Data set on crystals of three elements, with elastic constant C11, elastic constant C13, elastic constant C33 and formation energy

PET-OMat-S calculations in UPET gave the elastic constant C11, elastic constant C13, elastic constant C33 and formation energy listed here for 9 crystals of three elements.

| crystal | C11 (GPa) | C13 (GPa) | C33 (GPa) | formation energy (eV/atom) |
|---|---|---|---|---|
| Ga3AsN4 (P3m1) | 255 | 57.6 | 155 | -0.0881 |
| FeCo2Ni (I-4m2) | 229 | 153.8 | 234 | -0.0184 |
| Co2Ni2Pt (R-3m) | 368 | 96.8 | 357 | 0.0397 |
| CuSbS2 (P3m1) | 56 | 58.8 | 102 | -0.0306 |
| PdWSi (P-62m) | 343 | 177.8 | 298 | -0.1784 |
| Ni7CuC2 (P4/mmm) | 296 | 114.3 | 340 | 0.2223 |
| Cu2PdSn (P-6m2) | 97 | 81.7 | 148 | 0.0426 |
| Li2GaNi3 (R-3m) | 162 | 56.9 | 184 | -0.2086 |
| Na6TeC (R-3m) | 27 | 4.4 | 4 | 0.1862 |

In formation energy, the table spanned -0.2086 eV/atom (Li2GaNi3) to 0.2223 eV/atom (Ni7CuC2). In this set, elastic constant C11 and formation energy appeared unrelated.